Each row is one of 8 point defects in crystals that contain lanthanum, and the columns give the maximum gap near the Fermi level and maximum atomic spin moment. The numbers are calculated, using r2SCAN+D3(BJ)-ATM as implemented in the unnamed plane-wave code.

```
crystal    crystal structure                                      defect  max. gap near the Fermi level (eV)  max. spin moment of an atom (μB)
Ba2LaSbO6                R-3                   N-doped, cell of 40 atoms                                2.80                              0.64
LaAlO3                  R-3c                  Ag-doped, cell of 40 atoms                                2.94                              0.84
LaClO                 P4/nmm                   S-doped, cell of 48 atoms                                3.14                              0.67
La2MgGeO6                R-3                  Al-doped, cell of 40 atoms                                4.82                              0.06
LaY3O6                  P3m1                  Ca-doped, cell of 40 atoms                                4.52                              0.26
LaYTa2O8                  C2  Ta vacancy (site 1 of 2), cell of 23 atoms                                3.14                              0.30
LaGaO3                  R-3c                  Cd-doped, cell of 30 atoms                                3.92                              0.13
LaTaO4                Cmc2_1                  Sn-doped, cell of 24 atoms                                3.14                              0.66
```

Roughly speaking, the crystals with the larger maximum gap near the Fermi level are the ones with the smaller maximum atomic spin moment, though there are exceptions. Not every pair fits. For S-doped LaClO the maximum gap near the Fermi level is 3.14 eV and for N-doped Ba2LaSbO6 it is 2.80 eV, so S-doped LaClO is ahead there. Its maximum atomic spin moment, however, is larger: 0.67 μB for S-doped LaClO, 0.64 μB for N-doped Ba2LaSbO6. The maximum gap near the Fermi level spans from 2.80 eV for N-doped Ba2LaSbO6 up to 4.82 eV for Al-doped La2MgGeO6.